Results for crystals of four elements: maximum zone-centre phonon frequency without LO shift and mean nearest-neighbour distance

Listed below are 9 crystals of four elements together with their maximum zone-centre phonon frequency without LO shift and mean nearest-neighbour distance. Each value is the result of a MACE-MPA-0 calculation performed in MACE.

| crystal | max. phonon at Γ, no LO shift (cm⁻¹) | mean nearest-neighbour distance (Å) |
|---|---|---|
| BaGaBO4 (Pnma) | 1198.5 | 1.6961 |
| LaLuAl2O6 (P4/mmm) | 802.7 | 2.0104 |
| LaTaSn2O6 (C2/m) | 739.2 | 2.1015 |
| La2LuAlO6 (P4/mmm) | 764.5 | 2.1054 |
| BaCaSn2O6 (P4mm) | 712.7 | 2.1830 |
| Ba3ZrNb2O9 (P-3m1) | 563.3 | 2.2546 |
| PdPt3SiGe3 (Pm) | 323.3 | 2.4858 |
| SrZn2AsP (P3m1) | 254.4 | 2.6327 |
| Sc12MnCoTe4 (P-62m) | 231.4 | 2.8356 |

In general, the mean nearest-neighbour distance is smaller where the maximum zone-centre phonon frequency without LO shift is higher, with some exceptions. Not every pair follows the trend, however. La2LuAlO6 has a higher maximum zone-centre phonon frequency without LO shift than LaTaSn2O6, with 764.5 cm⁻¹ compared with 739.2 cm⁻¹, but its mean nearest-neighbour distance of 2.1054 Å is larger than the 2.1015 Å of LaTaSn2O6.